# A table of elastic constant C44 and density of states near the Fermi level for crystals that contain nickel

Using the unnamed code with PBEsol, the elastic constant C44 and density of states near the Fermi level were calculated for 9 crystals that contain nickel. The table below shows what came out.

| crystal | C44 (GPa) | DOS within 0.2 eV of the Fermi level (states/eV per atom) |
|---|---|---|
| Ni3Sn2Te2 (R-3m) | 48 | 0.68 |
| BaNiIr2 (R3m) | 11 | 1.02 |
| NiRu2Si6 (I4/mmm) | 73 | 0.45 |
| NbNi3 (P6_3/mmc) | 73 | 0.56 |
| NiMo3 (Pm-3n) | 85 | 1.05 |
| LiNi8 (I4/mmm) | 133 | 1.54 |
| TaAlNiIr (P4mm) | 143 | 0.55 |
| ZrNi2Sn (P6_3/mmc) | 72 | 0.68 |
| NiPd2RuGe2 (P-4m2) | 37 | 0.76 |

The elastic constant C44 spans a range from 11 GPa for BaNiIr2 up to 143 GPa for TaAlNiIr. These are the lowest and highest values in the table. Sorting the crystals by density of states near the Fermi level does not bring any order into the elastic constant C44. In this table, the two properties are not clearly related. It is instructive to compare NbNi3 with TaAlNiIr. Their density of states near the Fermi level is almost the same (0.56 states/eV per atom and 0.55 states/eV per atom), yet the elastic constant C44 is 73 GPa for NbNi3 and 143 GPa for TaAlNiIr.